Density, volume per atom and formation energy of crystals that contain selenium

The table below lists the density, volume per atom and formation energy of 15 crystals that contain selenium, calculated with r2SCAN in the unnamed plane-wave code. The mean atomic mass follows from the formula, so it is not a calculated result.

```
crystal              density (g/cm³)  volume per atom (Å³)  mean atomic mass (u)  formation energy (eV/atom)
Hg6Te3Se2S (P3m1)                7.7                31.905                   148                     −0.1916
Hg2SeS (Cm)                      7.7                27.767                   128                     −0.2336
Hg4SeS3 (Cm)                     7.5                26.898                   122                     −0.2284
SnSe (zinc blende)               4.3                38.000                    99                     −0.1172
Cd4TeSe2S (P3m1)                 5.4                29.465                    96                     −0.7033
CdAg2SnSe4 (I-42m)               5.6                28.034                    95                     −0.4150
In4CdAs4Se (R3m)                 5.5                28.591                    95                     −0.4559
Zn5Te4Se (R3m)                   5.6                27.383                    92                     −0.6031
TiMo2SnSe8 (C2/m)                5.8                23.444                    83                     −0.6141
Mg3Hg3SeS5 (P3m1)                5.1                24.896                    76                     −0.9223
AlInSe2 (Pmmm)                   5.2                23.988                    75                     −0.5742
Zn2SeS (Cm)                      4.8                21.092                    60                     −0.9152
NaLiTeSe (P3m1)                  3.8                26.003                    59                     −0.8659
TiZnCu2Se2S2 (Ama2)              4.7                20.333                    58                     −0.7434
TiZnCu2Se2S2 (Aem2)              4.7                20.451                    58                     −0.7478
```

Where the mean atomic mass is higher, the volume per atom is mostly larger as well. Not every pair follows the pattern. For Hg4SeS3 and In4CdAs4Se, the mean atomic masses are 122 u and 95 u, so Hg4SeS3 has the higher mean atomic mass, yet the volumes per atom are 26.898 Å³ and 28.591 Å³, and the volume per atom of Hg4SeS3 is the smaller one. The tendency is broken again by Hg2SeS and Cd4TeSe2S. With 128 u, the mean atomic mass of Hg2SeS is higher than the 96 u of Cd4TeSe2S, whereas its volume per atom is smaller, at 27.767 Å³ compared with 29.465 Å³. Of all entries, TiZnCu2Se2S2 (Ama2) has the smallest volume per atom at 20.333 Å³, and SnSe the largest at 38.000 Å³.